### Overview of the calculated formation energy and maximum atomic spin moment of crystals of space group Pmc2_1 that contain oxygen

The table lists the calculated formation energy and maximum atomic spin moment of 14 crystals of space group Pmc2_1 that contain oxygen. All values were obtained with PBE+U in VASP.

| crystal | formation energy (eV/atom) | max. spin moment of an atom (μB) |
|---|---|---|
| SrEuGd4O8 | -3.62 | 6.84 |
| LuYV2O6 | -3.31 | 1.82 |
| NaScVO4 | -2.93 | 1.03 |
| RbTa2CrO7 | -2.86 | 3.01 |
| CaLuMn2O6 | -2.81 | 3.62 |
| ScNiBO4 | -2.80 | 1.80 |
| Ti2MnCdO6 | -2.77 | 4.62 |
| CsTa2FeO7 | -2.76 | 4.25 |
| KNb2CoO7 | -2.46 | 3.00 |
| NiSnP2O8 | -2.31 | 1.83 |
| CsV2BiO7 | -2.20 | 0.00 |
| CaCr2CdO6 | -2.17 | 2.19 |
| CoNi3Ge2O8 | -1.65 | 2.73 |
| FeAgSnO4 | -1.50 | 4.30 |

For the crystals in the table, the maximum atomic spin moment gives no clear indication of the formation energy. Although the maximum atomic spin moments of LuYV2O6 and NiSnP2O8 are almost equal, at 1.82 μB and 1.83 μB, their formation energies are clearly different, at -3.31 eV/atom and -2.31 eV/atom. Averaged over the 3 crystals that contain vanadium, the maximum atomic spin moment is 0.95 μB. For the other crystals, the average is 3.47 μB.